Calculations with PBEsol in GPAW gave the substitution energy, maximum gap near the Fermi level and maximum atomic spin moment of 6 point defects in crystals that contain lead. The table shows the results.

```
crystal     crystal structure                      defect  substitution energy (eV)  max. gap near the Fermi level (eV)  max. spin moment of an atom (μB)
PbPSe3                 P2_1/c   I-doped, cell of 40 atoms                      0.61                               0.852                               0.2
ZrTi2Pb3O9                 Pm  Sb-doped, cell of 30 atoms                      1.23                               2.206                               0.2
Pb2CBr2O3              P4/mbm  Se-doped, cell of 32 atoms                      2.40                               2.110                               0.3
PbF2                     Pnma  In-doped, cell of 24 atoms                      1.24                               2.204                               0.3
V2Pb3O8                    C2  Al-doped, cell of 26 atoms                     -1.29                               2.372                               0.3
VPbO3                    P4mm   N-doped, cell of 30 atoms                      2.52                               0.630                               0.8
```

The substitution energy is highest for N-doped VPbO3, at 2.52 eV. It is lowest for Al-doped V2Pb3O8, at -1.29 eV. The maximum gap near the Fermi level and the substitution energy tend to move in opposite directions. A larger maximum gap near the Fermi level usually goes with a lower substitution energy. In-doped PbF2 and I-doped PbPSe3 go against this trend. In-doped PbF2 has the larger maximum gap near the Fermi level of the two, 2.204 eV against 0.852 eV. Yet its substitution energy is higher: 1.24 eV against 0.61 eV. Only neutral defects are considered. The energies are for atoms exchanged with the pure elements.